Here are calculated values for 8 crystals that contain calcium, covering band gap and formation energy, obtained with PBEsol using VASP 6.6.1. The mean atomic mass does not depend on the calculations at all, as it is fixed by the formula.

```
crystal	structure	band gap (eV)	formation energy (eV/atom)	mean atomic mass (u)
CaPb3Se4	Pm-3m	0.205	-0.91	122.20
CaTe	rock salt	1.351	-1.65	83.84
BaSrCaReS6	I-4	0.000	-1.24	64.36
Ca4ZrHf3S12	Pm	0.458	-1.81	58.59
Ca2Mg4Te3S3	C2/m	1.378	-1.31	54.70
CaSnBN	P4/nmm	0.000	-0.40	45.90
Ca2Ti2S3O3	Fmm2	0.428	-2.38	32.01
Na2CaZnF6	P4/mmm	3.882	-2.84	26.54
```

Crystals with a larger band gap tend to have a lower formation energy, though the trend is not strict. This does not hold for Ca2Mg4Te3S3 and Ca2Ti2S3O3: the band gap of Ca2Mg4Te3S3 is larger (1.378 eV compared with 0.428 eV), but its formation energy is higher, -1.31 eV/atom against -2.38 eV/atom.